Calculations with PBEsol in VASP 6.6.1 were carried out for 14 magnesium vacancies. The resulting maximum gap near the Fermi level, defect formation energy and maximum shift of a host atom are summarized in the table.

```
crystal      crystal structure                                                                                defect  max. gap near the Fermi level (eV)  defect formation energy (eV)  max. shift of a host atom (Å)
MgF2                  P4_2/mnm                 Mg vacancy, −2.4% biaxial strain in the (001) plane, cell of 23 atoms                                7.19                        12.964                           0.19
Mg3CdF8                   Cmmm                                            Mg vacancy (site 2 of 2), cell of 23 atoms                                5.19                        12.602                           0.23
Mg2GeO4                   Imma                                            Mg vacancy (site 1 of 3), cell of 27 atoms                                3.21                         9.017                           0.18
MgGa2O4                 spinel                                                          Mg vacancy, cell of 27 atoms                                2.82                         8.954                           0.13
MgO                   P4_2/mnm                                                          Mg vacancy, cell of 31 atoms                                3.13                         8.936                           0.33
MgZnO2                   P-4m2                                                          Mg vacancy, cell of 31 atoms                                1.84                         8.379                           0.21
Mg5ZnO6                   C2/m                                            Mg vacancy (site 1 of 3), cell of 23 atoms                                3.63                         8.263                           0.14
Mg4ZnO5                   R-3m                                            Mg vacancy (site 1 of 2), cell of 39 atoms                                3.28                         7.863                           0.16
Mg2ZnO3                   Pmmm                                            Mg vacancy (site 1 of 3), cell of 47 atoms                                2.60                         7.451                           0.14
MgCdTe2                   P3m1                                                          Mg vacancy, cell of 35 atoms                                1.23                         3.727                           0.31
MgHgTe2                    R3m                                                          Mg vacancy, cell of 27 atoms                                0.33                         3.354                           0.35
Mg3As2                P4_2/nmc                                            Mg vacancy (site 3 of 3), cell of 39 atoms                                1.15                         3.305                           0.23
Ca2Mg4Bi3As               P3m1                                            Mg vacancy (site 1 of 4), cell of 29 atoms                                0.28                         1.833                           0.28
Mg3Sb2                   P-3m1  Mg vacancy (7-fold site), −1.5% biaxial strain in the (0001) plane, cell of 44 atoms                                0.36                         1.542                           0.35
```

A broad positive relation between defect formation energy and maximum gap near the Fermi level is seen: the crystals with a higher defect formation energy mostly show a larger maximum gap near the Fermi level. One deviation is seen for the Mg vacancy in MgGa2O4 compared with the Mg vacancy in Mg5ZnO6: the defect formation energy is higher for the Mg vacancy in MgGa2O4 (8.954 eV) than for the Mg vacancy in Mg5ZnO6 (8.263 eV), whereas the maximum gap near the Fermi level of the Mg vacancy in MgGa2O4 (2.82 eV) is smaller than that of the Mg vacancy in Mg5ZnO6 (3.63 eV). Likewise, the defect formation energy of the Mg vacancy in MgO is higher than that of the Mg vacancy in Mg4ZnO5 (8.936 eV compared with 7.863 eV), whereas its maximum gap near the Fermi level is smaller (3.13 eV against 3.28 eV). The highest defect formation energy in the table is found for the Mg vacancy in MgF2 (12.964 eV), and the lowest defect formation energy for the Mg vacancy in Mg3Sb2 (1.542 eV).

Neutral defects are assumed throughout, and atoms added or removed are taken from or given to the pure elements.